**Calculated defect formation energy, maximum shift of a host atom and outward shift of the neighbours of point defects in crystals that contain indium**

Listed below are 7 point defects in crystals that contain indium together with their defect formation energy, maximum shift of a host atom and outward shift of the neighbours. All values were calculated with PBEsol using VASP 6.6.1.

| crystal | crystal structure | defect | defect formation energy (eV) | max. shift of a host atom (Å) | mean outward shift of neighbours (Å) |
|---|---|---|---|---|---|
| In2AuSb2 | P-1 | Sb-on-Au antisite, cell of 30 atoms | 1.1 | 0.398 | 0.22 |
| Ga3InSb4 | P-43m | Sb-on-Ga antisite, cell of 32 atoms | 1.6 | 0.264 | 0.26 |
| AlIn5N6 | P3m1 | Al-on-In antisite (site 5 of 5), cell of 36 atoms | -2.8 | 0.226 | -0.21 |
| AlGaIn2N4 | I-4 | Al-on-In antisite (site 1 of 2), cell of 32 atoms | -2.5 | 0.195 | -0.19 |
| ZnIn2S4 | – | Zn vacancy, sheet, cell of 27 atoms | 4.0 | 0.165 | 0.14 |
| Sc2AlInN4 | Pmm2 | In vacancy, −1.6% biaxial strain in the (001) plane, cell of 31 atoms | 4.4 | 0.101 | 0.03 |
| ScInN2 | R-3m | In-on-Sc antisite, cell of 28 atoms | 4.5 | 0.050 | 0.04 |

A tendency can be seen for the defect formation energy to be lower in crystals whose maximum shift of a host atom is larger. This does not hold for every pair. The Sb-on-Au antisite in In2AuSb2 has a larger maximum shift of a host atom than the Al-on-In antisite in AlIn5N6 (0.398 Å against 0.226 Å), but a higher defect formation energy (1.1 eV against -2.8 eV). The tendency is also broken by the Sb-on-Ga antisite in Ga3InSb4 and the Al-on-In antisite in AlGaIn2N4. With 0.264 Å, the maximum shift of a host atom of the Sb-on-Ga antisite in Ga3InSb4 is larger than the 0.195 Å of the Al-on-In antisite in AlGaIn2N4, whereas its defect formation energy of 1.6 eV is higher than the -2.5 eV of the Al-on-In antisite in AlGaIn2N4. The mean maximum shift of a host atom is 0.143 Å for the 4 crystals that contain nitrogen and 0.276 Å for all others.

In the defect energies, the defects are neutral and the atoms are exchanged with the pure elements.